### Table of density and lattice parameter a: crystals of space group C222

Logged here are 10 crystals of space group C222 with their density and lattice parameter a, computed at the SevenNet-l3i5+D3(BJ) level using SevenNet.

```json
[
  {"crystal": "ZrSi3O8", "density (g/cm³)": 4.18, "a (Å)": 5.148},
  {"crystal": "Y3AlGa2In2N8", "density (g/cm³)": 6.52, "a (Å)": 6.558},
  {"crystal": "ZrHfTiSnO8", "density (g/cm³)": 5.76, "a (Å)": 5.589},
  {"crystal": "Si2SnO6", "density (g/cm³)": 3.07, "a (Å)": 5.215},
  {"crystal": "Si2GeO6", "density (g/cm³)": 2.83, "a (Å)": 5.145},
  {"crystal": "MgZnHgTe3", "density (g/cm³)": 5.81, "a (Å)": 6.341},
  {"crystal": "Y3AlIn4N8", "density (g/cm³)": 6.95, "a (Å)": 6.663},
  {"crystal": "ZrHf3O8", "density (g/cm³)": 7.38, "a (Å)": 5.669},
  {"crystal": "Y3AlGaIn3N8", "density (g/cm³)": 6.74, "a (Å)": 6.571},
  {"crystal": "ZrHfTi2O8", "density (g/cm³)": 5.28, "a (Å)": 5.529}
]
```

Of the crystals listed, ZrHf3O8 has the highest density, at 7.38 g/cm³, whilst Si2GeO6 has the lowest, at 2.83 g/cm³. Density and lattice parameter a broadly go together here: a higher density usually comes with a larger lattice parameter a. It does not hold for ZrHf3O8 against Y3AlGa2In2N8: density 7.38 g/cm³ against 6.52 g/cm³, but lattice parameter a 5.669 Å against 6.558 Å, so the lattice parameter a of ZrHf3O8 is smaller. Calculations of this kind do not show whether all of these crystals can be made, and some exist only on paper.